Calculated surface energy, electron affinity, minimum direct gap and ionisation energy across films that contain zinc

The table below collects the calculated surface energy, electron affinity, minimum direct gap and ionisation energy of 10 films that contain zinc, obtained with r2SCAN+D3(BJ)-ATM in the unnamed code.

```
crystal          crystal structure    film  surface energy (J/m²)  electron affinity (eV)  minimum direct gap (eV)  ionisation energy (eV)
ZnAlPS(11-20)                  R3m   5.7 Å                   0.96                   4.362                    1.500                    5.86
ZnAlNO(100)                 Pca2_1  13.7 Å                   1.90                   3.477                    2.245                    5.66
Sr2ZnAsP(110)               Cmc2_1   4.1 Å                   0.82                   1.807                    1.417                    3.16
SrCaZn4P4(010)                C2/m   8.0 Å                   0.94                   2.566                    1.688                    4.16
MgZnO2(11-20)                 R-3m   7.5 Å                   2.30                   3.638                    1.320                    4.88
BaZnF4(010)                 Cmc2_1  21.8 Å                   0.43                   2.172                    5.415                    7.56
TiZnO3(10-11)                  R-3  16.7 Å                   1.46                   3.700                    3.298                    6.94
Mg2ZnCd2S5(100)               Imm2   4.0 Å                   0.57                   3.345                    2.990                    6.34
MgZn2O3(11-20)                P3m1   8.2 Å                   1.41                   3.595                    2.181                    5.77
Mg3Zn2O5(110)               I4/mmm   6.4 Å                   1.15                   2.315                    3.311                    5.09
```

- In general, a larger minimum direct gap goes together with a higher ionisation energy, though not in every case.
- An exception appears with Mg3Zn2O5(110) and ZnAlPS(11-20). Although Mg3Zn2O5(110) has the larger minimum direct gap (3.311 eV against 1.500 eV), its ionisation energy of 5.09 eV is lower than the 5.86 eV of ZnAlPS(11-20).
- Despite almost equal minimum direct gaps, 3.298 eV for TiZnO3(10-11) and 3.311 eV for Mg3Zn2O5(110), the two differ clearly in ionisation energy: 6.94 eV against 5.09 eV.
- The 3 crystals that contain phosphorus have a mean minimum direct gap of 1.535 eV, the others one of 2.966 eV.
- Across the table, the minimum direct gap is largest for BaZnF4(010) (5.415 eV) and smallest for MgZnO2(11-20) (1.320 eV).